# Mean nearest-neighbour distance and formation energy for a set of crystals of space group I-4m2

Here we collect calculated values of the mean nearest-neighbour distance and formation energy for 8 crystals of space group I-4m2. Every value comes from PET-OMAD-S calculations run in UPET.

| crystal | mean nearest-neighbour distance (Å) | formation energy (eV/atom) |
|---|---|---|
| KNa3Cu4Mo4N8 | 2.1263 | −0.0056 |
| Hg5Se2S3 | 2.5788 | −0.1904 |
| Al2BP3 | 2.1984 | −0.3169 |
| ScGeBiTe4 | 2.9038 | −0.4070 |
| Cd5Se2S3 | 2.5586 | −0.6024 |
| Al2GaP2N | 2.1549 | −0.6050 |
| Zn5Se2S3 | 2.3582 | −0.7600 |
| Hf4CN | 2.2129 | −1.0346 |

Of the crystals listed, KNa3Cu4Mo4N8 has the highest formation energy (−0.0056 eV/atom) and Hf4CN the lowest (−1.0346 eV/atom). Knowing the mean nearest-neighbour distance of a crystal here tells us little about its formation energy.